Comparing crystals of space group Cmmm by effective electron mass and volume per atom

In this example, the unnamed code and PBE were used to calculate the effective electron mass and volume per atom for 10 crystals of space group Cmmm, and the results are collected in the table below.

| crystal | electron mass (mₑ) | volume per atom (Å³) |
|---|---|---|
| YAl2InN4 | 0.146 | 11.59 |
| Zr2HfSiO8 | 0.781 | 11.67 |
| Ba2SrZr3O9 | 0.513 | 14.91 |
| SrCaZr2O6 | 0.551 | 13.84 |
| Ba4SrZr5O15 | 0.514 | 14.99 |
| Si3PbO8 | 0.288 | 9.51 |
| PbBrCl | 0.339 | 37.03 |
| BaCaZr2O6 | 0.541 | 14.38 |
| Sr3Zr2SnO9 | 0.462 | 14.30 |
| YNbO4 | 0.897 | 13.49 |

Among these crystals, PbBrCl has the largest volume per atom (37.03 Å³). The smallest value, 9.51 Å³, is found for Si3PbO8. In this set of crystals, the effective electron mass does not tell us much about the volume per atom. The two show no clear connection. With PBE, volumes are usually a little larger than measured ones, so the densities are a little too low.